The following table covers 16 crystals of space group Cm. It shows their calculated density and mean nearest-neighbour distance, obtained with PET-OMat-S+D3(BJ) in UPET. Unlike the other columns, the mean atomic mass was not computed. It is simply read off from the formula.

```
crystal	mean atomic mass (u)	density (g/cm³)	mean nearest-neighbour distance (Å)
Y2VGaO7	37.3	4.3	1.8630
Ti2TaVO8	38.0	5.0	1.8817
Al2GaInS6	43.1	3.6	2.3107
HfGa2MoO8	45.2	5.8	1.8780
AlIn3N4	53.4	6.2	2.0260
Al5Ga3As8	59.0	4.3	2.4546
Be2IBr3	64.1	3.7	2.2272
Al5Ga3Sb2As6	64.8	4.4	2.4803
Zn4Be2Cd3Hg3S12	66.8	5.2	2.3160
Al5Ga3Sb3As5	67.7	4.5	2.5017
GaIn4P5	68.4	4.7	2.4738
ZnGaCuSe3	72.6	5.5	2.3989
Cd5SnSeS5	76.7	4.9	2.5572
ZrHfSe2S2	82.0	5.9	2.5843
In6Te2Se3S	101.1	5.4	2.6579
Cd3HgTe3Se	124.9	6.2	2.7468
```

Cd3HgTe3Se has the largest mean nearest-neighbour distance in the table, 2.7468 Å. At the other end, Y2VGaO7 has the smallest mean nearest-neighbour distance, 1.8630 Å. For most crystals here, the mean nearest-neighbour distance and the mean atomic mass change in the same direction. A larger mean nearest-neighbour distance usually comes with a higher mean atomic mass. Not every pair fits. Compare Al5Ga3Sb2As6 (mean nearest-neighbour distance 2.4803 Å, mean atomic mass 64.8 u) with ZnGaCuSe3 (mean nearest-neighbour distance 2.3989 Å, mean atomic mass 72.6 u). The mean nearest-neighbour distance is larger for Al5Ga3Sb2As6, and yet the mean atomic mass is lower.